Computed density of states near the Fermi level, formation energy, Poisson's ratio and bulk modulus across crystals that contain platinum

Table of density of states near the Fermi level, formation energy, Poisson's ratio and bulk modulus, calculated with LDA in VASP, covering 8 crystals that contain platinum.

| crystal | structure | DOS within 0.2 eV of the Fermi level (states/eV per atom) | formation energy (eV/atom) | Poisson's ratio | bulk modulus (GPa) |
|---|---|---|---|---|---|
| Al5Ni2Cu2Pt | P3m1 | 0.318 | -0.520 | 0.296 | 145 |
| PtIrSi2 | Pmn2_1 | 0.130 | -0.788 | 0.296 | 230 |
| YPt2 | cubic Laves | 0.552 | -1.129 | 0.299 | 197 |
| PdPt3Si4 | Pm | 0.230 | -0.715 | 0.326 | 197 |
| LiPt7 | Fm-3m | 1.133 | -0.258 | 0.336 | 272 |
| Ni2PdPtSi2 | P3m1 | 0.400 | -0.538 | 0.364 | 173 |
| InPt2As | Pmn2_1 | 0.289 | -0.405 | 0.379 | 161 |
| PtMoSi | half-Heusler | 1.212 | 0.047 | 0.482 | 215 |

Most crystals with a higher formation energy have a higher Poisson's ratio too, but the trend is not strict. The trend fails for Al5Ni2Cu2Pt and PdPt3Si4. Although the formation energy of Al5Ni2Cu2Pt is higher (-0.520 eV/atom, against -0.715 eV/atom), its Poisson's ratio is lower, at 0.296 against 0.326.